The following volume per atom, formation energy and density of 13 crystals that contain arsenic come from calculations I ran in GPAW with PBE.

| crystal | volume per atom (Å³) | formation energy (eV/atom) | density (g/cm³) |
|---|---|---|---|
| Ag2As2Te2SeS3 (Cm) | 28.932 | 0.0142 | 4.6 |
| In4SbAs2N (Pm) | 26.882 | 0.0092 | 5.8 |
| AgAsSe2 (P3m1) | 27.820 | −0.0600 | 5.1 |
| GaIn3Sb2As2 (P3m1) | 31.405 | −0.1401 | 5.3 |
| Ga2In2SbAs3 (P3m1) | 28.249 | −0.1921 | 5.3 |
| TaWMoAs3 (P3m1) | 16.815 | −0.1964 | 11.3 |
| In6SbAs4P (P3m1) | 29.934 | −0.2135 | 5.3 |
| AlGaAsN (P3m1) | 17.204 | −0.2139 | 4.5 |
| CoAs2 (Pnnm) | 15.724 | −0.2984 | 7.3 |
| MgSiAs2 (I-42d) | 24.104 | −0.3133 | 3.5 |
| K2SnAs2S6 (P-3) | 26.736 | −0.6182 | 3.0 |
| BaNi2As2 (C2/m) | 20.473 | −0.6538 | 6.6 |
| ScPb2AsO6 (Imm2) | 12.671 | −1.7235 | 8.3 |

- I find the largest value of formation energy for Ag2As2Te2SeS3, 0.0142 eV/atom, and the smallest for ScPb2AsO6, −1.7235 eV/atom.
- On the whole, the formation energy rises with the volume per atom, though not for every pair.
- The tendency does not hold for In6SbAs4P and In4SbAs2N. Although In6SbAs4P has the larger volume per atom, 29.934 Å³ compared with 26.882 Å³, its formation energy of −0.2135 eV/atom is lower than the 0.0092 eV/atom of In4SbAs2N.
- I see the same kind of exception when comparing K2SnAs2S6 with TaWMoAs3. The volume per atom of K2SnAs2S6 is larger, 26.736 Å³ against 16.815 Å³, yet the formation energy of K2SnAs2S6 is lower, −0.6182 eV/atom against −0.1964 eV/atom for TaWMoAs3.